**A comparison of work function and density of states near the Fermi level in films that contain copper**

The table below lists the work function and density of states near the Fermi level of 7 films that contain copper, calculated with PBEsol+D3(BJ) in GPAW. Structural relaxation was carried out beforehand with a different method, PBE.

```
crystal	crystal structure	film	work function (eV)	DOS within 0.2 eV of the Fermi level (states/eV per atom)
CuO(101)	P4_2/mmc	7.7 Å	5.10	0.71
Cu2AgSn(100)	Ama2	6.7 Å	4.59	0.40
CuAgS2(010)	P2_1/c	9.3 Å	5.54	0.66
CuAu(11-20)	WC type	8.6 Å	4.59	0.34
Al3Cu2(10-11)	P-3m1	8.8 Å	4.23	0.38
ZnCu(110)	CsCl type	14.7 Å	4.73	0.30
AlCu3(100)	Pmmn	6.4 Å	4.87	0.42
```

Crystals with a higher density of states near the Fermi level tend to have a larger work function as well, although the trend is not without exceptions. An exception is Al3Cu2(10-11). Its density of states near the Fermi level (0.38 states/eV per atom) is higher than that of ZnCu(110) (0.30 states/eV per atom), yet its work function, 4.23 eV, is smaller than the 4.73 eV of ZnCu(110). The highest density of states near the Fermi level in the table belongs to CuO(101), with 0.71 states/eV per atom. At the other end of the range lies ZnCu(110), with 0.30 states/eV per atom.